### Results for crystals of space group Cmc2_1 that contain tellurium: band gap, mean nearest-neighbour distance, formation energy and density

The following table contains calculated band gap, mean nearest-neighbour distance, formation energy and density for 8 crystals of space group Cmc2_1 that contain tellurium. The calculations were done with rev-vdW-DF2 in VASP.

```
crystal   band gap (eV)  mean nearest-neighbour distance (Å)  formation energy (eV/atom)  density (g/cm³)
SnTe                0.2                                2.953                      −0.279            6.382
In2Te5              0.6                                2.845                      −0.194            5.924
Sn4Te3S             0.3                                2.819                      −0.339            6.032
GeSnTe4             0.0                                2.815                      −0.063            6.266
ZrGeTe4             0.2                                2.761                      −0.519            6.311
HfGeTe4             0.2                                2.758                      −0.457            7.185
Ge4TeSe3            0.5                                2.608                      −0.189            5.462
SiTe                0.3                                2.470                       0.026            4.580
```

The density and the formation energy mostly move in opposite directions in this table: a higher density usually goes with a lower formation energy. This does not hold for GeSnTe4 and In2Te5. Although the density of GeSnTe4 is higher (6.266 g/cm³ compared with 5.924 g/cm³), its formation energy of −0.063 eV/atom is higher than the −0.194 eV/atom of In2Te5. SiTe has the highest formation energy in the table, at 0.026 eV/atom, while the lowest formation energy, −0.519 eV/atom, belongs to ZrGeTe4. The density of GeSnTe4 (6.266 g/cm³) is close to that of ZrGeTe4 (6.311 g/cm³), whereas the formation energy is −0.063 eV/atom for GeSnTe4 and −0.519 eV/atom for ZrGeTe4.